Calculations with r2SCAN in VASP provided the minimum direct gap and mean nearest-neighbour distance of 17 crystals that contain carbon, which are listed in the table below. The column with the mean atomic mass is derived from the formula and not from any calculation.

| crystal | minimum direct gap (eV) | mean atomic mass (u) | mean nearest-neighbour distance (Å) |
|---|---|---|---|
| Si3C2O10 (C2) | 6.924 | 18 | 1.4765 |
| SiCO4 (P321) | 6.570 | 17 | 1.4723 |
| Si3CO8 (Fmm2) | 6.040 | 19 | 1.5019 |
| CaCO3 (Pnma) | 5.449 | 20 | 1.5040 |
| BaCO3 (R3m) | 5.295 | 39 | 1.5859 |
| LiCSN (P6_3mc) | 4.865 | 16 | 1.4765 |
| K2CO3 (P2_1/c) | 4.620 | 23 | 1.7735 |
| CsCdCO3F (P-6m2) | 2.066 | 46 | 1.8447 |
| Si2GeC5 (Cm) | 2.045 | 24 | 1.7448 |
| LiGaC (P6_3/mmc) | 1.872 | 30 | 2.2018 |
| SnCN2 (R-3m) | 1.716 | 40 | 1.5681 |
| Hf2Si3C5 (P3m1) | 1.665 | 50 | 1.9518 |
| LuAl3C3 (P6_3/mmc) | 1.471 | 42 | 2.0823 |
| Ti3Si5C8 (P-4) | 1.319 | 24 | 1.9192 |
| Sc3C2Cl (P-3m1) | 0.809 | 32 | 2.3544 |
| AlInCO (P6_3mc) | 0.714 | 42 | 1.9737 |
| Si14GeC (P-4m2) | 0.301 | 30 | 2.2174 |

Crystals with a larger mean nearest-neighbour distance tend to have a smaller minimum direct gap. LiGaC and Ti3Si5C8 run against this tendency. LiGaC has the larger mean nearest-neighbour distance of the two (2.2018 Å and 1.9192 Å), while its minimum direct gap is larger (1.872 eV and 1.319 eV). The trend also fails for K2CO3 relative to SnCN2. Although the mean nearest-neighbour distance of K2CO3, at 1.7735 Å, is larger than the 1.5681 Å of SnCN2, the minimum direct gap of K2CO3 is larger, with 4.620 eV compared with 1.716 eV.